# Calculated band gaps across crystals with the rock-salt structure

The table below collects the calculated band gaps of 6 crystals with the rock-salt structure, obtained with PBE+SOC in FLEUR. Before these calculations, the structures were relaxed with another method, PBEsol. The mean atomic mass in the table is not a result of the calculations but follows from the formula.

| crystal | band gap (eV) | mean atomic mass (u) |
|---|---|---|
| NbC | 0.000 | 52.5 |
| PbTe | 0.157 | 167.4 |
| LaS | 0.000 | 85.5 |
| CsBr | 4.297 | 106.4 |
| HfN | 0.000 | 96.2 |
| GaN | 0.613 | 41.9 |

In this table the band gap and the mean atomic mass show no clear relation.